The table below lists the density of states near the Fermi level and work function of 6 films with (11-20) faces, calculated at the r2SCAN level with VASP. Before these calculations, all structures had been relaxed using LDA.

```
crystal            crystal structure   film  DOS within 0.2 eV of the Fermi level (states/eV per atom)  work function (eV)
CoPdO2(11-20)                   R-3m  4.2 Å                                                       0.58                 4.6
Ni2PdPtSi2(11-20)               P3m1  3.9 Å                                                       0.66                 4.6
Al6NiRu(11-20)                 P-6m2  6.3 Å                                                       0.29                 4.5
TaN(11-20)                   WC type  4.4 Å                                                       0.94                 4.2
HfNbN2(11-20)                  P-3m1  4.5 Å                                                       0.60                 4.0
NbAlN2(11-20)                  P-3m1  7.2 Å                                                       0.29                 3.5
```

For this set of crystals, knowing the density of states near the Fermi level gives little guide to the work function. Averaged over the 3 crystals that contain nitrogen, the work function is 3.9 eV. For the others the mean is 4.6 eV.